# Maximum gap near the Fermi level, distance to the site's neighbours and change in volume per atom computed for a set of point defects in crystals that contain sulfur

The table lists maximum gap near the Fermi level, distance to the site's neighbours and change in volume per atom for 11 point defects in crystals that contain sulfur, calculated with r2SCAN+D3(BJ) in VASP.

| crystal | crystal structure | defect | max. gap near the Fermi level (eV) | mean distance to neighbours (Å) | change in volume (%) |
|---|---|---|---|---|---|
| SnSeS | Pm | 12.5% I | 0.819 | 3.03 | 4.308 |
| AlPS4 | I222 | 6.25% I | 1.272 | 2.78 | 5.638 |
| Sn3Se4S2 | P3m1 | Bi-doped, cell of 36 atoms | 0.476 | 2.77 | 1.036 |
| Sn4SeS7 | Cm | 7.14% As | 0.586 | 2.72 | 0.294 |
| MoSeS | P-3m1 | Te-doped, cell of 36 atoms | 0.575 | 2.69 | 1.096 |
| W4Se5S3 | P3m1 | 16.7% As | 0.224 | 2.56 | 0.358 |
| WMoSe2S2 | P-6m2 | Cl-doped, cell of 24 atoms | 0.372 | 2.53 | 0.853 |
| WSeS | P3m1 | 8.33% As | 0.426 | 2.52 | -0.506 |
| WMoS4 | P-6m2 | 2.78% Cl | 0.850 | 2.50 | 0.126 |
| W2SeS3 | Cm | P-doped, cell of 36 atoms | 0.938 | 2.42 | -0.787 |
| HgS | P3_221 | Au-doped, cell of 24 atoms | 1.125 | 2.35 | -3.198 |

In distance to the site's neighbours, the table spans from Au-doped HgS, at 2.35 Å, up to SnSeS with 12.5% I, at 3.03 Å. There is a general tendency for a larger change in volume per atom to go with a larger distance to the site's neighbours.

A departure from this pattern is seen for Cl-doped WMoSe2S2 and Sn4SeS7 with 7.14% As. Their changes in volume per atom are 0.853 % and 0.294 %, so Cl-doped WMoSe2S2 has the larger change in volume per atom, but the distances to the site's neighbours are 2.53 Å and 2.72 Å, so the distance to the site's neighbours of Cl-doped WMoSe2S2 is smaller. Averaged over the 3 crystals that contain tin, the distance to the site's neighbours is 2.84 Å, while the remaining crystals average 2.54 Å.